**Films with (100) faces compared by ionisation energy, surface energy and minimum direct gap**

VASP 6.6.1 calculations with PBEsol give the ionisation energy, surface energy and minimum direct gap of the 18 films with (100) faces listed here.

```
crystal          crystal structure    film  ionisation energy (eV)  surface energy (J/m²)  minimum direct gap (eV)
SiO2(100)                   rutile  10.5 Å                    8.62                   1.33                     4.67
Al2O3(100)                    C2/m  11.5 Å                    6.96                   0.75                     4.51
ZrHfO4(100)                  I-4m2   8.0 Å                    6.79                   1.02                     4.28
BaIF(100)                   P4/nmm  13.8 Å                    5.18                   0.36                     3.76
LaScO3(100)                   Pnma   8.6 Å                    5.72                   1.16                     3.67
LaTaSi2O8(100)               I-4m2   6.9 Å                    7.27                   0.55                     3.29
CaLaAlO4(100)                 I4mm   7.4 Å                    4.62                   1.28                     3.21
MgCd4Se4S(100)                Imm2   4.3 Å                    5.80                   0.33                     2.01
Al2GaAs3(100)                 Imm2   4.0 Å                    5.52                   0.64                     1.87
GaInAs2(100)                Pmn2_1   4.2 Å                    5.21                   0.49                     1.55
Ga3Sb2As(100)                 Imm2   4.2 Å                    4.95                   0.49                     1.33
AlIn4As3P2(100)              I-4m2   8.4 Å                    5.08                   0.64                     1.12
MgHg4S5(100)                 I-4m2   6.2 Å                    5.44                   0.34                     0.84
BaCdAsF(100)                P4/nmm   4.4 Å                    3.70                   0.63                     0.79
ZnTl2GeSe4(100)              I-42m  11.9 Å                    5.54                   0.19                     0.59
ScBSe3(100)                  I-4m2   3.6 Å                    5.13                   0.46                     0.44
AgBiTeO(100)                P4/nmm   8.1 Å                    4.03                   0.46                     0.29
Mg4ZnO5(100)                  C2/m  17.2 Å                    4.29                   3.12                     0.23
```

Ionisation energy and minimum direct gap tend to increase together across the table. Counter to this, the minimum direct gap of ZnTl2GeSe4(100) (0.59 eV) is smaller than that of CaLaAlO4(100) (3.21 eV), although ZnTl2GeSe4(100) has the higher ionisation energy (5.54 eV against 4.62 eV). MgCd4Se4S(100) likewise departs from the trend relative to BaIF(100), combining a higher ionisation energy (5.80 eV vs. 5.18 eV) with a smaller minimum direct gap (2.01 eV vs. 3.76 eV). Among these crystals, SiO2(100) shows the highest ionisation energy and BaCdAsF(100) the lowest, with 8.62 eV and 3.70 eV.